### Films that contain selenium compared by band gap, ionisation energy, electron affinity and mean nearest-neighbour distance

This table collects 17 films that contain selenium together with their band gap, ionisation energy, electron affinity and mean nearest-neighbour distance. The values come from calculations with PBEsol, run in VASP.

| crystal | crystal structure | film | band gap (eV) | ionisation energy (eV) | electron affinity (eV) | mean nearest-neighbour distance (Å) |
|---|---|---|---|---|---|---|
| Ba2PbSe3(001) | – | 9 Å, Ba at the surface | 1.2 | 3.777 | 2.53 | 3.09 |
| Li2Se(111) | antifluorite | 17.2 Å | 3.0 | 4.531 | 1.52 | 2.56 |
| Cd2Pb3Te4Se(11-20) | R-3m | 8.8 Å | 0.7 | 4.795 | 4.11 | 2.85 |
| Bi2Sb2Te3Se3(010) | C2/m | 6.3 Å | 0.2 | 4.809 | 4.66 | 2.74 |
| InTlSe2(101) | I4/mcm | 10.4 Å | 1.2 | 4.809 | 3.62 | 2.70 |
| Pb5SeS4(11-20) | R-3m | 4.2 Å | 1.7 | 4.824 | 3.13 | 2.71 |
| MgPbSe2(11-20) | R-3m | 4.1 Å | 2.2 | 5.289 | 3.05 | 2.62 |
| Cd4Te2SeS(11-20) | R3m | 11.0 Å | 1.2 | 5.419 | 4.24 | 2.63 |
| Zn4CdTe2Se3(11-20) | R3m | 6.2 Å | 1.8 | 5.495 | 3.74 | 2.48 |
| KSeCN(010) | Pbcm | 16.7 Å | 3.6 | 5.562 | 1.96 | 1.76 |
| MgHgTeSe(11-20) | P3m1 | 6.7 Å | 1.5 | 5.684 | 4.15 | 2.61 |
| ZnCdSe2(11-20) | P3m1 | 8.3 Å | 1.8 | 5.839 | 4.08 | 2.45 |
| Mg3HgSe2S2(11-20) | P3m1 | 10.4 Å | 1.8 | 5.896 | 4.14 | 2.47 |
| Zn2SeS(11-20) | R3m | 3.9 Å | 2.6 | 5.928 | 3.28 | 2.28 |
| Zn5SeS4(010) | Cm | 3.8 Å | 2.8 | 6.011 | 3.25 | 2.25 |
| Sc2BiSeBrO3(101) | – | 7 Å, Se at the surface | 2.6 | 6.274 | 3.69 | 2.13 |
| CdSeO4(100) | Pmn2_1 | 9.9 Å | 2.1 | 7.936 | 5.81 | 1.76 |

Crystals with a higher ionisation energy mostly have a smaller mean nearest-neighbour distance. The trend is not followed by Pb5SeS4(11-20) and Li2Se(111). The ionisation energy of Pb5SeS4(11-20) is higher (4.824 eV, against 4.531 eV for Li2Se(111)), while the mean nearest-neighbour distance of Pb5SeS4(11-20), at 2.71 Å, is larger than the 2.56 Å of Li2Se(111). Zn4CdTe2Se3(11-20) and KSeCN(010) have nearly the same ionisation energy (5.495 eV and 5.562 eV), but clearly different values of the mean nearest-neighbour distance: 2.48 Å and 1.76 Å.